### Mean nearest-neighbour distance, formation energy and band gap across crystals of 5 elements

Below are 7 crystals of 5 elements with their mean nearest-neighbour distance, formation energy and band gap, all computed at the PBEsol level using the unnamed plane-wave code.

\begin{tabular}{lrrrr}
\hline
crystal & structure & mean nearest-neighbour distance (Å) & formation energy (eV/atom) & band gap (eV) \\
\hline
ZnAu2SnSe3S & Cm & 2.42 & -0.21 & 0.00 \\
ZnCu2SnSe2S2 & Fmm2 & 2.33 & -0.42 & 0.00 \\
NaCdAgSiS4 & I-4 & 2.30 & -0.68 & 1.44 \\
Y3AlGa2In2N8 & Cm & 2.18 & -0.73 & 1.32 \\
Y2Sc4AlGaN8 & Cmmm & 2.15 & -1.54 & 0.37 \\
Cs4ZrHfI8Br4 & C2/m & 3.01 & -1.59 & 1.72 \\
KLaScTaO6 & P4mm & 2.13 & -3.16 & 1.97 \\
\hline
\end{tabular}

Crystals with a larger band gap tend to have a lower formation energy. NaCdAgSiS4 runs against this trend: its band gap is larger than that of Y2Sc4AlGaN8 (1.44 eV against 0.37 eV), yet its formation energy, at −0.68 eV/atom, is higher than the −1.54 eV/atom of Y2Sc4AlGaN8. The 3 crystals that contain sulfur have a mean band gap of 0.48 eV, the others 1.34 eV.